For 16 crystals that contain nickel I ran PBEsol calculations in GPAW. The table shows the resulting density of states near the Fermi level and formation energy. The mean atomic mass column comes straight from the chemical formula, not from the calculations.

| crystal | mean atomic mass (u) | DOS within 0.2 eV of the Fermi level (states/eV per atom) | formation energy (eV/atom) |
|---|---|---|---|
| CoNi2IrSi4 (Pm) | 60.1 | 0.36 | −0.618 |
| ZrNi5 (F-43m) | 64.1 | 1.14 | −0.344 |
| CoNi2Si3Ge3 (I-4m2) | 53.2 | 0.23 | −0.341 |
| NiB (Pnma) | 34.8 | 0.40 | −0.290 |
| VNiSi4 (R-3m) | 37.0 | 0.56 | −0.288 |
| In3Ni2Au (Cmmm) | 109.8 | 0.51 | −0.222 |
| NiSi2 (P-3m1) | 38.3 | 0.29 | −0.220 |
| In2Ni2SnSb (P-4m2) | 97.9 | 0.44 | −0.199 |
| InNi2AuBi (P3m1) | 127.6 | 0.38 | −0.079 |
| Ni3Au3Sn2 (P-6m2) | 125.6 | 0.58 | −0.023 |
| CoNi6Pt (P4/mmm) | 75.8 | 1.43 | −0.023 |
| CoNi (Fd-3m) | 58.8 | 1.06 | 0.006 |
| NiCu2Ag3Sn2 (Pm) | 93.4 | 0.36 | 0.014 |
| NiCu (C2) | 61.1 | 1.11 | 0.035 |
| MnCoNi (P3m1) | 57.5 | 1.53 | 0.041 |
| NiPb3P4 (I-42m) | 100.5 | 0.24 | 0.097 |

For these entries the density of states near the Fermi level and the formation energy look unrelated, at least without a clear trend one way or the other.